# Computed values of density of states near the Fermi level, density and lattice parameter a for crystals with the cubic Laves structure that contain lanthanum

Calculated values of density of states near the Fermi level, density and lattice parameter a are given below for 6 crystals with the cubic Laves structure that contain lanthanum. All were obtained with r2SCAN using VASP 6.6.1.

| crystal | DOS within 0.2 eV of the Fermi level (states/eV per atom) | density (g/cm³) | a (Å) |
|---|---|---|---|
| LaPt2 | 0.362 | 14.689 | 7.82 |
| LaRh2 | 0.461 | 10.213 | 7.65 |
| LaIr2 | 0.499 | 15.182 | 7.71 |
| LaNi2 | 0.549 | 8.725 | 7.31 |
| LaMg2 | 0.784 | 3.676 | 8.78 |
| Ca2La | 2.457 | 2.740 | 10.20 |

Crystals with a higher density tend to have a lower density of states near the Fermi level. Against this trend, the density of states near the Fermi level of LaIr2 (0.499 states/eV per atom) is higher than that of LaPt2 (0.362 states/eV per atom), even though the density of LaIr2 (15.182 g/cm³) is higher than that of LaPt2 (14.689 g/cm³).